Here I collect 10 crystals that contain antimony and give their effective electron mass, minimum direct gap and volume per atom, each calculated with PBE using VASP.

```
crystal	electron mass (mₑ)	minimum direct gap (eV)	volume per atom (Å³)
GaSbTe3 (Cc)	0.583	0.6	36.02
LiSbO3 (R-3)	0.437	3.0	11.86
CaMg2Sb2 (P-3m1)	0.297	1.4	28.87
TaSbO5 (Pm)	0.464	1.7	14.13
B6Sb (R-3m)	0.217	2.3	10.41
K2Pb2SbP (P3m1)	0.274	0.3	36.12
SiSb2O7 (P6_3/m)	0.437	1.8	15.17
TaSbO5 (P2/m)	0.346	1.2	14.15
LaSbO4 (Cmc2_1)	0.524	2.3	14.06
Al5SbAs3P (Imm2)	0.209	1.1	24.20
```

Crystals with a larger minimum direct gap mostly have a smaller volume per atom. The tendency does not hold for LiSbO3 and B6Sb. The minimum direct gap of LiSbO3 is 3.0 eV and that of B6Sb is 2.3 eV, but the volume per atom of LiSbO3, 11.86 Å³, is larger than the 10.41 Å³ of B6Sb. Of all the crystals here, K2Pb2SbP has the largest volume per atom (36.12 Å³), while B6Sb has the smallest (10.41 Å³).